The table lists change in volume per atom, maximum gap near the Fermi level and distance to the site's neighbours for 11 boron-doped crystals, calculated with r2SCAN in VASP.

```
crystal     crystal structure                     defect  change in volume (%)  max. gap near the Fermi level (eV)  mean distance to neighbours (Å)
Si7SnC8                    Cm  B-doped, cell of 32 atoms                   1.4                                 2.0                             1.97
Zn3CdHg2S6               P3m1  B-doped, cell of 36 atoms                  -1.3                                 0.4                             2.01
TiSi4C5                    Cm  B-doped, cell of 30 atoms                  -2.2                                 1.6                             1.75
Si7Sn                   P-4m2  B-doped, cell of 32 atoms                  -2.8                                 0.2                             2.10
ZnAlGaS4                  I-4  B-doped, cell of 35 atoms                  -2.9                                 3.4                             1.98
SiGe2                      Pm  B-doped, cell of 24 atoms                  -3.4                                 0.6                             2.12
Zn4Si3GeN8                P-4  B-doped, cell of 32 atoms                  -3.2                                 2.7                             1.65
Zn2SiGeP4                 I-4  B-doped, cell of 32 atoms                  -2.7                                 1.3                             2.03
SiO2                   P3_121  B-doped, cell of 27 atoms                  -3.6                                 6.2                             1.46
SiSn5C6                  P31m  B-doped, cell of 36 atoms                   0.8                                 1.5                             2.18
MgZnSiO4                   Cm  B-doped, cell of 28 atoms                  -1.3                                 3.1                             1.64
```

Crystals with a larger distance to the site's neighbours tend to have a smaller maximum gap near the Fermi level. An exception: B-doped SiSn5C6 has a larger distance to the site's neighbours than B-doped Zn3CdHg2S6 (2.18 Å against 2.01 Å), yet its maximum gap near the Fermi level is larger (1.5 eV against 0.4 eV).